Density of states near the Fermi level, Fermi velocity and mean nearest-neighbour distance for a set of crystals of space group Pmmm that contain gallium

For 6 crystals of space group Pmmm that contain gallium I computed the density of states near the Fermi level, Fermi velocity and mean nearest-neighbour distance with PBEsol in Quantum ESPRESSO, and the results are collected in the table below. The mean atomic mass is included for reference and follows from the formula, not from any calculation.

```
crystal  DOS within 0.2 eV of the Fermi level (states/eV per atom)  mean atomic mass (u)  mean Fermi velocity (×10⁵ m/s)  mean nearest-neighbour distance (Å)
Ti2GaRh                                                        1.0                  67.1                            2.87                               2.7043
Zr2GaRh                                                        0.9                  88.8                            3.63                               2.8569
Hf2GaRh                                                        0.8                 132.4                            3.89                               2.8299
Nb2GaRh                                                        0.6                  89.6                            4.83                               2.6889
TiNbGa2                                                        0.5                  70.1                            4.63                               2.7607
GaCdCu                                                         0.3                  81.9                           10.47                               2.5516
```

The mean nearest-neighbour distance spans from 2.5516 Å for GaCdCu up to 2.8569 Å for Zr2GaRh. There is a general tendency for the Fermi velocity to be lower where the mean nearest-neighbour distance is larger, with some exceptions. One pair that goes against the trend is Hf2GaRh and Ti2GaRh. The mean nearest-neighbour distance is 2.8299 Å for Hf2GaRh and 2.7043 Å for Ti2GaRh, while the Fermi velocity is 3.89 ×10⁵ m/s and 2.87 ×10⁵ m/s, so the Fermi velocity of Hf2GaRh is higher despite its larger mean nearest-neighbour distance. For Ti2GaRh 2.7043 Å, Zr2GaRh 2.8569 Å, Hf2GaRh 2.8299 Å there is no steady trend in the mean nearest-neighbour distance as the group is descended.